For 20 point defects in crystals that contain arsenic, the table gives the distance to the site's neighbours and change in volume per atom as calculated in the unnamed plane-wave code at the PBEsol level.

| crystal | crystal structure | defect | mean distance to neighbours (Å) | change in volume (%) |
|---|---|---|---|---|
| Ga7InAs8 | Cm | C-doped, cell of 32 atoms | 2.0673 | −3.9 |
| GaIn3AsP3 | Cm | Zn-doped, cell of 32 atoms | 2.3854 | −1.7 |
| Nb4As3P | Cm | C-doped, cell of 48 atoms | 2.3893 | −1.0 |
| BaNi2As2O8 | R-3 | P-doped, cell of 52 atoms | 1.5599 | −0.9 |
| Cu3AsSe4 | I-42m | Mo-doped, cell of 32 atoms | 2.3721 | −0.4 |
| InAs | I-4m2 | 25% Cd, −3% biaxial strain in the (001) plane | 2.5995 | −0.1 |
| In7As4P3 | R3 | Si-doped, cell of 28 atoms | 2.5538 | 0.3 |
| Ga2InSbAs2 | Imm2 | Ge-doped, −1% biaxial strain in the (001) plane, cell of 30 atoms | 2.5391 | 0.4 |
| La2Zn2SbAsO2 | P4mm | 12.5% Ga | 2.8171 | 0.5 |
| Nb3AsP2 | C2 | Se-doped, cell of 36 atoms | 2.5787 | 0.6 |
| Cd2Si2As3P | C2 | S-doped, cell of 32 atoms | 2.4918 | 0.8 |
| GaAs | zinc blende | P-doped, cell of 32 atoms | 2.5021 | 0.9 |
| HfTiGa2As2 | C2 | Zr-doped, cell of 36 atoms | 2.8693 | 1.1 |
| Ga3AlAs4 | Pm-3m | Cd-doped, cell of 32 atoms | 2.7685 | 1.2 |
| AlGa2In2As5 | R3m | Pb-doped, cell of 30 atoms | 2.7230 | 1.5 |
| GaIn3Sb2As2 | Pm | Te-doped, cell of 32 atoms | 3.0001 | 1.6 |
| AlAs | zinc blende | 6.25% Bi | 2.6622 | 2.1 |
| Ba3LaAs2 | Immm | Pb-doped, cell of 30 atoms | 3.5037 | 2.4 |
| Al3InAs3P | Pm | Pb-doped, cell of 32 atoms | 2.7397 | 2.5 |
| Ga5Sb4As | R3m | 25% Te | 2.7168 | 3.5 |

The distance to the site's neighbours ranges from 1.5599 Å for P-doped BaNi2As2O8 to 3.5037 Å for Pb-doped Ba3LaAs2. Crystals with a larger distance to the site's neighbours mostly have a larger change in volume per atom as well. InAs with 25% Cd and S-doped Cd2Si2As3P go against this tendency. InAs with 25% Cd has the larger distance to the site's neighbours (2.5995 Å against 2.4918 Å), yet its change in volume per atom is smaller: −0.1 % against 0.8 %.